Computed density and mean nearest-neighbour distance of crystals of three elements

We calculated density and mean nearest-neighbour distance for 10 crystals of three elements. The method was PET-OMAD-S. The program was UPET. The results are listed below. Unlike the other columns, the mean atomic mass needs no calculation. It is fixed by the formula.

\begin{tabular}{lrrr}
\hline
crystal & density (g/cm³) & mean nearest-neighbour distance (Å) & mean atomic mass (u) \\
\hline
SiGeO4 (P2\_12\_12) & 5.39 & 1.807 & 27.45 \\
KBrO3 (R3m) & 3.30 & 1.917 & 33.40 \\
Si3PbC4 (P3m1) & 5.82 & 1.920 & 42.44 \\
Ti3CN2 (Immm) & 5.37 & 2.105 & 30.60 \\
TiVGe4 (F222) & 7.25 & 2.579 & 64.89 \\
TaGe2Pb (P-4m2) & 7.80 & 2.581 & 133.35 \\
Al4RhIr3 (Im-3m) & 12.30 & 2.585 & 98.44 \\
TaNbSi2 (Amm2) & 8.74 & 2.630 & 82.51 \\
Zr3HfSe8 (P-43m) & 6.44 & 2.633 & 90.33 \\
InAuPd2 (P-3m1) & 13.05 & 2.739 & 131.16 \\
\hline
\end{tabular}

- The mean nearest-neighbour distance ranges from 1.807 Å for SiGeO4 to 2.739 Å for InAuPd2.
- The mean nearest-neighbour distances mostly follow the densities. A crystal with a higher density usually has a larger mean nearest-neighbour distance.
- Compare TaGe2Pb with Zr3HfSe8. The density of TaGe2Pb, 7.80 g/cm³, is higher than the 6.44 g/cm³ of Zr3HfSe8. The mean nearest-neighbour distance of TaGe2Pb, 2.581 Å, is smaller than the 2.633 Å of Zr3HfSe8. This goes against the tendency.